### Calculated electron affinity, minimum direct gap and ionisation energy of films that contain cadmium

Using Quantum ESPRESSO 7.5 and LDA, we calculated the electron affinity, minimum direct gap and ionisation energy for 8 films that contain cadmium, and the table shows the results.

```
crystal           crystal structure                     film  electron affinity (eV)  minimum direct gap (eV)  ionisation energy (eV)
MgZn3CdS5(11-20)                R3m                    5.8 Å                   3.818                     2.44                   6.258
Zn2CdSe3(11-20)                P3m1                    6.1 Å                   4.133                     1.68                   5.811
ZnCd2Hg3Te6(010)                 Cm                   13.5 Å                   4.384                     0.80                   5.181
CdHgAsI(11-20)                  R3m                    6.7 Å                   4.004                     1.47                   5.474
CdO(10-10)                        –  12 Å, Cd at the surface                   5.726                     0.16                   5.884
MgCd3O4(110)                      –  14 Å, Mg at the surface                   5.072                     0.36                   5.430
Zn4CdSe5(100)                 I-4m2                    4.0 Å                   3.743                     2.03                   5.773
ZnCd2SeS2(010)                   Cm                    4.0 Å                   3.935                     2.08                   6.011
```

Of all the crystals here, CdO(10-10) has the largest electron affinity (5.726 eV) and Zn4CdSe5(100) the smallest (3.743 eV). There is a clear tendency here for a larger minimum direct gap to come with a smaller electron affinity. Compare MgZn3CdS5(11-20) with Zn4CdSe5(100). MgZn3CdS5(11-20) has a larger minimum direct gap, 2.44 eV against 2.03 eV, and still its electron affinity, at 3.818 eV, is larger than that of Zn4CdSe5(100), at 3.743 eV.